For 9 silicon-doped crystals that contain phosphorus, the change in volume per atom and distance to the site's neighbours were calculated with PBE in VASP, and the results are collected below.

```
crystal,crystal structure,defect,change in volume (%),mean distance to neighbours (Å)
In2SbP,R3m,"Si-doped, cell of 28 atoms",-1.3,2.457
Al2GaP3,P3m1,"Si-doped, cell of 24 atoms",-1.1,2.317
In2AsP,C222,"Si-doped, +1% biaxial strain in the (110) plane, cell of 32 atoms",-0.3,2.597
GaB4P5,Cm,"Si-doped, cell of 30 atoms",0.1,2.064
TaNb2AsP2,Cm,"Si-doped, cell of 36 atoms",0.3,2.595
AlTlAsP,Pmm2,"Si-doped, cell of 32 atoms",0.4,2.532
Mg2PBr,R3m,"Si-doped, cell of 28 atoms",1.4,2.580
Ga4P3N,P-43m,"Si-doped, cell of 32 atoms",3.7,2.421
B3PN2,Cm,"Si-doped, cell of 36 atoms",6.6,1.677
```

Of the crystals in the table, Si-doped In2AsP has the largest distance to the site's neighbours, at 2.597 Å, while Si-doped B3PN2 has the smallest, at 1.677 Å. In this table, the change in volume per atom and the distance to the site's neighbours show no clear relation to each other. The 3 crystals that contain arsenic have a mean distance to the site's neighbours of 2.575 Å, against 2.253 Å for the others.